Calculated surface energy and mean nearest-neighbour distance, films with (100) faces that contain silicon

Runs in SevenNet with SevenNet-0 gave the surface energy and mean nearest-neighbour distance of the 20 films with (100) faces that contain silicon listed in the table.

\begin{tabular}{lrrrr}
\hline
crystal & crystal structure & film & surface energy (J/m²) & mean nearest-neighbour distance (Å) \\
\hline
BaSi(100) & Cmcm & 10.1 Å & 0.431 & 2.8720 \\
Hf3Si2(100) & P4/mbm & 7.0 Å & 2.344 & 2.6135 \\
ZrHfSi2(100) & P2\_1/m & 10.6 Å & 1.786 & 2.6005 \\
W2MoSi6(100) & C2/m & 17.8 Å & 1.731 & 2.5587 \\
CaMnSi(100) & P4/nmm & 5.9 Å & 0.944 & 2.5332 \\
LaRhSi3(100) & I4mm & 8.5 Å & 0.935 & 2.5166 \\
TiSi(100) & Pnma & 9.8 Å & 2.016 & 2.4595 \\
ZrNiRuSi2(100) & I-4m2 & 7.7 Å & 1.634 & 2.4146 \\
LaFe2Si2(100) & I4/mmm & 6.1 Å & 1.529 & 2.3765 \\
CoPdSi2(100) & P2\_1 & 13.8 Å & 0.720 & 2.3666 \\
HfNi2Si2(100) & I4/mmm & 5.6 Å & 1.807 & 2.3625 \\
ScCo2Si2(100) & I4/mmm & 5.6 Å & 1.958 & 2.3473 \\
NiPtSiGe(100) & Pmn2\_1 & 5.3 Å & 1.022 & 2.3463 \\
FeNiSiGe(100) & P2\_1 & 13.6 Å & 0.728 & 2.3414 \\
CoNi2Si6(100) & Immm & 7.6 Å & 0.962 & 2.2990 \\
CoCuSi2(100) & Pmn2\_1 & 3.4 Å & 1.231 & 2.2347 \\
Mo2SiC(100) & Pmn2\_1 & 4.5 Å & 2.437 & 2.0952 \\
Si3GeC2(100) & C2 & 15.2 Å & 0.899 & 1.9469 \\
Zr2SiSnO8(100) & I-4m2 & 3.4 Å & 0.725 & 1.8577 \\
SnSiO4(100) & P-42\_1m & 6.8 Å & 0.748 & 1.7516 \\
\hline
\end{tabular}

No clear tendency linked the surface energy to the mean nearest-neighbour distance among these crystals. Similar mean nearest-neighbour distance did not mean similar surface energy here. For ScCo2Si2(100) and FeNiSiGe(100) the mean nearest-neighbour distance was 2.3473 Å and 2.3414 Å, while the surface energy was 1.958 J/m² and 0.728 J/m². For the 3 crystals that contain hafnium, the mean surface energy came to 1.979 J/m². For the remaining crystals it came to 1.215 J/m². Mo2SiC(100) came out with the highest surface energy (2.437 J/m²), while BaSi(100) had the lowest surface energy (0.431 J/m²).